### Mean nearest-neighbour distance, formation energy and Debye temperature of crystals that contain cadmium: calculated values

Below are the mean nearest-neighbour distance, formation energy and Debye temperature of 11 crystals that contain cadmium, all calculated with MACE-MPA-0 using MACE.

```
crystal,structure,mean nearest-neighbour distance (Å),formation energy (eV/atom),elastic Debye temperature (K)
Mg8ZnCdO10,C2/m,2.105,-2.497,701.29
Sc4ZnCdO8,F-43m,2.097,-3.014,511.87
MgCdO2,P-4m2,2.062,-1.930,343.81
Cd4B3SbO10,Cm,1.659,-1.826,340.16
ZnCdO2,P3m1,2.048,-1.314,289.72
ZnCdSeS,Pmm2,2.466,-0.686,230.79
Cd4TeSeS2,C2/m,2.765,-0.429,219.13
Mg3Cd3Se5S,P31m,2.592,-0.959,213.24
MgCd2Se2S,P2_1,2.551,-0.861,205.79
Cd7Se2S5,R3m,2.596,-0.636,188.66
MnCdTeSe,I-4m2,2.673,-0.419,168.66
```

Of the crystals in the table, Mg8ZnCdO10 has the highest Debye temperature, at 701.29 K, and MnCdTeSe has the lowest Debye temperature, at 168.66 K. Crystals with a higher formation energy mostly have a lower Debye temperature.

An exception to this is ZnCdSeS. Its formation energy (-0.686 eV/atom) is higher than that of Mg3Cd3Se5S (-0.959 eV/atom), yet its Debye temperature (230.79 K) is higher than the 213.24 K of Mg3Cd3Se5S. Averaged over the 6 crystals that contain selenium, the Debye temperature is 204.38 K. For the rest it is 437.37 K.